For 9 films that contain carbon, the surface energy, mean nearest-neighbour distance and work function were calculated in VASP with PBEsol. The results are tabulated here.

```
crystal          crystal structure    film  surface energy (J/m²)  mean nearest-neighbour distance (Å)  work function (eV)
LuNi2B2C(100)               I4/mmm   5.1 Å                  2.570                                 1.81                 4.3
Co2C(100)                     Pnnm   6.4 Å                  2.813                                 1.85                 4.8
NbSiC2(11-20)               P6_3mc   4.8 Å                  1.847                                 1.88                 4.1
Ti2Mo2CN(100)                 Imm2   4.2 Å                  2.126                                 2.03                 3.6
Ti4CN3(110)                 P4/mmm  10.6 Å                  1.587                                 2.06                 3.2
ZrHf2CN2(10-10)              P-3m1   8.4 Å                  3.089                                 2.12                 3.9
Ta2NbC3(001)                I4/mmm  13.3 Å                  1.654                                 2.17                 3.8
Zr3C2(0001)                   R-3c   8.0 Å                  1.195                                 2.24                 4.5
GePb2C(11-20)                  R3m   9.9 Å                  0.926                                 2.27                 4.0
```

A higher surface energy mostly goes with a smaller mean nearest-neighbour distance in this table. Compare ZrHf2CN2(10-10) and NbSiC2(11-20): surface energy 3.089 J/m² against 1.847 J/m², mean nearest-neighbour distance 2.12 Å against 1.88 Å. Despite the higher surface energy, ZrHf2CN2(10-10) has the larger mean nearest-neighbour distance.